### Calculated elastic constant C11, formation energy and Young's modulus of crystals of space group P-3m1 that contain iodine

For 9 crystals of space group P-3m1 that contain iodine we calculated the elastic constant C11, formation energy and Young's modulus with PBEsol, running VASP, and the results are summarised below.

\begin{tabular}{lrrr}
\hline
crystal & C11 (GPa) & formation energy (eV/atom) & Young's modulus (GPa) \\
\hline
Li2CuI3 & 50.0 & -0.9278 & 36.35 \\
CsRbI2 & 13.2 & -1.6494 & 11.47 \\
Na2AgI3 & 36.1 & -1.0299 & 25.69 \\
KTlI2 & 18.3 & -1.1610 & 15.02 \\
Li6I3N & 53.1 & -0.9668 & 44.48 \\
Sc3C2I & 235.9 & -0.7878 & 171.79 \\
K2AgI3 & 22.7 & -1.1445 & 11.94 \\
Y3Si2I & 83.8 & -0.8991 & 67.35 \\
Cs2NaI3 & 15.6 & -1.5764 & 12.94 \\
\hline
\end{tabular}

The highest formation energy belongs to Sc3C2I (-0.7878 eV/atom), the lowest formation energy to CsRbI2 (-1.6494 eV/atom). On the whole, the formation energy is higher where the elastic constant C11 is higher. Compare Li6I3N and Li2CuI3: 53.1 GPa against 50.0 GPa for the elastic constant C11, but -0.9668 eV/atom against -0.9278 eV/atom for the formation energy, so the formation energy of Li6I3N is lower despite its higher elastic constant C11.